Below are the electron affinity, band gap, mean nearest-neighbour distance and ionisation energy for 9 single layers that contain sulfur. All values are my own calculations, done with rev-vdW-DF2 in CP2K.

```
crystal    electron affinity (eV)  band gap (eV)  mean nearest-neighbour distance (Å)  ionisation energy (eV)
PbS                           2.8           1.75                                 2.71                     4.6
W2MoSe2S4                     4.0           1.70                                 2.44                     5.7
SnS                           3.1           1.62                                 2.62                     4.8
HfS2                          5.3           1.33                                 2.54                     6.6
HfS3                          5.0           1.18                                 2.35                     6.2
ZrS3                          4.9           1.18                                 2.35                     6.0
SbSBr                         5.8           0.73                                 2.81                     6.5
ZrSeS                         5.3           0.67                                 2.62                     6.0
TiS3                          5.3           0.31                                 2.26                     5.6
```

Of all entries, PbS comes out with the largest band gap (1.75 eV). The smallest band gap is that of TiS3, at 0.31 eV. As a rule in this table, a larger band gap goes together with a smaller electron affinity. One pair that does not fit is SbSBr (band gap 0.73 eV, electron affinity 5.8 eV) and TiS3 (band gap 0.31 eV, electron affinity 5.3 eV). The band gap of SbSBr is larger, and still its electron affinity is larger.